This table collects calculated mean nearest-neighbour distance and band gap for 9 crystals that contain oxygen. The method throughout is PBEsol, and the program is VASP 6.6.1. The mean atomic mass needs no calculation of this kind, since it is fixed by the formula of each crystal.

| crystal | structure | mean nearest-neighbour distance (Å) | mean atomic mass (u) | band gap (eV) |
|---|---|---|---|---|
| CrW2CO2 | Amm2 | 2.152 | 77.3 | 0.000 |
| VPb2SbO6 | Pmm2 | 2.003 | 68.3 | 0.000 |
| ReWTeO9 | P3m1 | 1.885 | 53.5 | 0.000 |
| La3Al2FeO9 | Cmmm | 2.034 | 44.7 | 0.000 |
| Na2ZnSnO4 | P-1 | 2.163 | 36.8 | 1.873 |
| Na4TeSeO6 | P3 | 2.002 | 32.9 | 3.467 |
| TiVO3 | R3c | 1.964 | 29.4 | 0.243 |
| SiCO4 | P2 | 1.445 | 17.3 | 6.392 |
| Na2MgC2O6 | R-3 | 1.553 | 17.3 | 4.415 |

Of the crystals listed, 3 contain carbon. Their mean band gap is 3.602 eV, while that of the others is 0.930 eV. As a rule, crystals with a higher mean atomic mass have a smaller band gap, though the tendency is not strict. Na2ZnSnO4 and TiVO3 show an exception. The mean atomic mass is higher for Na2ZnSnO4 (36.8 u, against 29.4 u for TiVO3), yet the band gap of Na2ZnSnO4 is larger: 1.873 eV against 0.243 eV.

With PBEsol, calculated band gaps tend to come out smaller than measured band gaps. It should be kept in mind that not every crystal listed here is known to be makeable. Some have so far been studied only in calculations.